# Results for crystals of space group R-3m that contain oxygen: volume per atom, band gap and formation energy

The following table holds the volume per atom, band gap and formation energy of 8 crystals of space group R-3m that contain oxygen. All values come from calculations with optB88-vdW in SIESTA 5.4.2.

```
crystal  volume per atom (Å³)  band gap (eV)  formation energy (eV/atom)
Bi2SeO2                20.637          0.994                     −0.9008
LaSiO                  20.518          0.626                     −2.3117
LuSiO                  16.520          0.754                     −2.3267
BeAu4O6                14.967          0.234                     −0.4660
ScSiO                  14.868          0.218                     −2.2985
BeAg4O6                14.644          0.000                     −0.5549
Cu3AgO2                14.614          0.647                     −0.4374
AuO2                   12.755          0.000                      0.1282
```

- In most cases a higher formation energy comes with a smaller volume per atom.
- Bi2SeO2 departs from this tendency. Its formation energy is higher than that of LuSiO (−0.9008 eV/atom against −2.3267 eV/atom), but its volume per atom is larger (20.637 Å³ against 16.520 Å³).
- LaSiO and ScSiO have nearly the same formation energy (−2.3117 eV/atom and −2.2985 eV/atom), but clearly different values of the volume per atom (20.518 Å³ and 14.868 Å³).